Here is a table of 7 crystals of space group Pm-3m with their density, band gap and volume per atom, all calculated with PBE+D3 in SIESTA.

| crystal | density (g/cm³) | band gap (eV) | volume per atom (Å³) |
|---|---|---|---|
| Mg3CdF8 | 4.1 | 4.574 | 11.31 |
| Na3LiI4 | 3.9 | 3.977 | 31.41 |
| Ca3CdF8 | 3.9 | 4.999 | 13.77 |
| NaLi3I4 | 4.1 | 4.231 | 28.25 |
| Ba3CdF8 | 5.1 | 4.645 | 18.28 |
| Ca3SbN | 3.8 | 0.368 | 22.38 |
| Sr3CdF8 | 4.6 | 4.858 | 15.79 |

The volume per atom and the band gap broadly run in opposite directions here. A larger volume per atom usually means a smaller band gap, though not in every case. Sr3CdF8 and Mg3CdF8 are a case where the trend breaks. Although Sr3CdF8 has the larger volume per atom, at 15.79 Å³ versus 11.31 Å³, its band gap is larger, at 4.858 eV versus 4.574 eV. The 4 crystals that contain cadmium have a mean volume per atom of 14.79 Å³, while the rest average 27.35 Å³.